**Table of maximum atomic spin moments for a set of crystals that contain lead**

The table below lists the maximum atomic spin moments of 6 crystals that contain lead, as calculated with PBE+D3(BJ) in VASP 6.6.1. The mean atomic mass listed in the table is not a result of the calculations but follows directly from the chemical formula.

```
crystal    structure  max. spin moment of an atom (μB)  mean atomic mass (u)
TiZnPbS4         R3m                              0.11                    64
MnPbI2Cl2       P2/m                              4.42                    98
MnPbF6        P4/mmm                              3.63                    47
MnPbI4          R-3m                              4.38                   128
TiAl2PbO6      P-3m1                              0.25                    41
VPbSe3S         P3m1                              1.37                    88
```

Crystals with a larger maximum atomic spin moment tend to have a higher mean atomic mass as well, although the relation is not strict. This does not hold for MnPbI2Cl2 and MnPbI4. The maximum atomic spin moment is 4.42 μB for MnPbI2Cl2 and 4.38 μB for MnPbI4, while the mean atomic mass is 98 u and 128 u, so the mean atomic mass of MnPbI2Cl2 is lower. A distinction can be drawn between the 3 crystals that contain manganese, with a mean maximum atomic spin moment of 4.14 μB, and the rest, with 0.58 μB.